For 19 crystals that contain zinc we calculated the mean nearest-neighbour distance and density with PET-MAD-S 1.6 in UPET, and the results are in the table below. The mean atomic mass is not a calculated result. It follows directly from the formula.

| crystal | mean nearest-neighbour distance (Å) | mean atomic mass (u) | density (g/cm³) |
|---|---|---|---|
| Zn4SnS5 (I-4m2) | 2.3838 | 54 | 4.117 |
| MgZnSeS (P3m1) | 2.4335 | 50 | 3.657 |
| ZnGa2O4 (spinel) | 1.9757 | 38 | 6.180 |
| ZnHg2Te3 (I-4m2) | 2.7509 | 142 | 7.118 |
| Zr2ZnNiGe2 (Immm) | 2.6138 | 75 | 7.632 |
| Zn3TeC (Pmmm) | 2.1919 | 67 | 6.431 |
| ZnIn2Se4 (Aem2) | 2.5237 | 87 | 5.287 |
| NaZnSb (P4/nmm) | 2.9105 | 70 | 4.828 |
| MgZnO2 (P-4m2) | 1.9701 | 30 | 4.275 |
| ZnCdTeSe (R3m) | 2.5563 | 96 | 5.567 |
| Rb2MgZnF6 (P4/mmm) | 2.2012 | 37 | 4.577 |
| Zn4GaInOs2 (R-3m) | 2.6011 | 103 | 11.707 |
| Zn2CdHgS4 (Cm) | 2.3861 | 72 | 5.272 |
| ZnSiP2 (Ama2) | 2.2557 | 39 | 3.391 |
| Zn2Cd2HgSe5 (P3m1) | 2.5524 | 95 | 5.952 |
| MgZn3HgS5 (R3m) | 2.3658 | 58 | 4.509 |
| Zn6SeS5 (P3m1) | 2.3423 | 53 | 4.349 |
| Zn3Bi2S2Cl8 (C2/m) | 2.5415 | 64 | 4.395 |
| ZnAl6Pd (Pmmm) | 2.7147 | 42 | 4.557 |

There is a rough trend that the mean nearest-neighbour distance is larger where the mean atomic mass is higher. Zn2CdHgS4 and ZnAl6Pd go the other way. Although the mean atomic mass of Zn2CdHgS4 (72 u) is higher than that of ZnAl6Pd (42 u), the mean nearest-neighbour distance of Zn2CdHgS4 (2.3861 Å) is smaller than that of ZnAl6Pd (2.7147 Å). Zn3TeC and MgZnSeS also go against the trend: the mean atomic mass of Zn3TeC is higher (67 u against 50 u), yet its mean nearest-neighbour distance is smaller (2.1919 Å against 2.4335 Å). The mean nearest-neighbour distance ranges from 1.9701 Å for MgZnO2 up to 2.9105 Å for NaZnSb.